### Computed density, density of states near the Fermi level, mean nearest-neighbour distance and band gap for crystals that contain zinc

In VASP 6.6.1, with PBEsol, the density, density of states near the Fermi level, mean nearest-neighbour distance and band gap were calculated for 10 crystals that contain zinc, and the table reports the results.

```
crystal            density (g/cm³)  DOS within 0.2 eV of the Fermi level (states/eV per atom)  mean nearest-neighbour distance (Å)  band gap (eV)
Ce2ZnCu3 (Cm)                  8.4                                                      1.394                                2.642           0.00
TiZnAg2O4 (P-3m1)              6.7                                                      0.702                                2.011           0.00
ZnCuO2 (I-42d)                 5.8                                                      0.690                                1.955           0.00
LuZnInNi (F-43m)              10.2                                                      0.466                                2.798           0.00
ZnAl (CsCl type)               4.9                                                      0.357                                2.726           0.00
Zn2InHg (F-43m)                9.3                                                      0.354                                2.960           0.00
Zn4AuPd2Pt (Pmmm)             12.7                                                      0.258                                2.652           0.00
ZnPt (P4/mmm)                 15.5                                                      0.215                                2.653           0.00
Zn2Si2C3 (R3m)                 4.8                                                      0.167                                1.908           0.00
ZnAl2GeO6 (P-6m2)              4.6                                                      0.078                                1.854           0.00
```

Of all entries, Zn2InHg shows the largest mean nearest-neighbour distance and ZnAl2GeO6 the smallest, with 2.960 Å and 1.854 Å respectively. In general, a larger mean nearest-neighbour distance goes with a higher density in this table. With a mean nearest-neighbour distance of 2.726 Å, ZnAl exceeds Ce2ZnCu3 (2.642 Å) in this respect, yet the density of ZnAl, 4.9 g/cm³, is lower than that of Ce2ZnCu3, 8.4 g/cm³. Likewise, Zn2InHg has a larger mean nearest-neighbour distance than ZnPt (2.960 Å and 2.653 Å, respectively), but the density of Zn2InHg is lower, at 9.3 g/cm³ against 15.5 g/cm³. Although the mean nearest-neighbour distance of Ce2ZnCu3 (2.642 Å) is close to that of ZnPt (2.653 Å), the densities are clearly apart, 8.4 g/cm³ and 15.5 g/cm³. As is usual for PBEsol, the calculated band gaps tend to be smaller than measured ones. Calculations of this kind do not show whether all of these crystals can be made, and some exist only on paper.